Mean nearest-neighbour distance and band gap of films with (110) faces that contain chlorine

The table lists mean nearest-neighbour distance and band gap for 14 films with (110) faces that contain chlorine, calculated with PBEsol in Quantum ESPRESSO 7.5.

| crystal | crystal structure | film | mean nearest-neighbour distance (Å) | band gap (eV) |
|---|---|---|---|---|
| LiCl(110) | rock salt | 9.0 Å | 2.428 | 5.061 |
| Cu5I2Cl3(110) | – | 9 Å, I at the surface | 2.308 | 0.806 |
| NaCl(110) | rock salt | 4.0 Å | 2.636 | 4.548 |
| Cu5Br2Cl3(110) | – | 9 Å, Br at the surface | 2.277 | 1.067 |
| Cs2WCl6(110) | Fm-3m | 10.7 Å | 2.618 | 0.000 |
| CuCl(110) | zinc blende | 5.6 Å | 2.243 | 1.440 |
| AgCl(110) | rock salt | 9.6 Å | 2.658 | 0.789 |
| CsCl(110) | CsCl type | 23.0 Å | 3.492 | 4.555 |
| CsSrCl3(110) | Cmcm | 4.1 Å | 2.864 | 4.246 |
| NaAgCl2(110) | P4/mmm | 11.0 Å | 2.710 | 1.363 |
| Rb2ICl(110) | P4/mmm | 5.8 Å | 3.342 | 3.792 |
| Li3Al3Cl2F10(110) | – | 9 Å, Cl at the surface | 1.772 | 5.258 |
| CaCl2(110) | fluorite | 11.7 Å | 2.785 | 4.390 |
| Cu5Cl3F2(110) | – | 9 Å, F at the surface | 2.098 | 0.696 |

Band gap ranges from 0.000 eV for Cs2WCl6(110) to 5.258 eV for Li3Al3Cl2F10(110). In this set of crystals, mean nearest-neighbour distance shows no clear dependence on band gap. Averaged over the 4 crystals that contain copper, the band gap is 1.002 eV. Averaged over the rest, it is 3.400 eV. A close match in band gap between NaCl(110) and CsCl(110) (4.548 eV, 4.555 eV) is accompanied by a clear difference in mean nearest-neighbour distance (2.636 Å, 3.492 Å).